Crystals that contain oxygen: band gap and effective hole mass

Below are band gap and effective hole mass of 7 crystals that contain oxygen. None of the values is measured. They were computed in GPAW 26.7.0 with LDA. Structure relaxation used a different method: HSE06. Measured band gaps are usually larger than those from LDA.

| crystal | band gap (eV) | hole mass (mₑ) |
|---|---|---|
| BaSrScBiO6 (R3) | 2.2 | 2.674 |
| BeO (P4_2/mnm) | 7.2 | 1.178 |
| GaSiO3 (P-31m) | 3.8 | 0.576 |
| Li8SnPbO8 (Amm2) | 2.0 | 1.443 |
| Li8GeSnO8 (Amm2) | 3.3 | 1.530 |
| Ge3Se4O2 (P1) | 1.2 | 1.133 |
| BaTiO3 (Amm2) | 2.3 | 1.392 |

In this set, the effective hole mass does not follow the band gap in any clear way.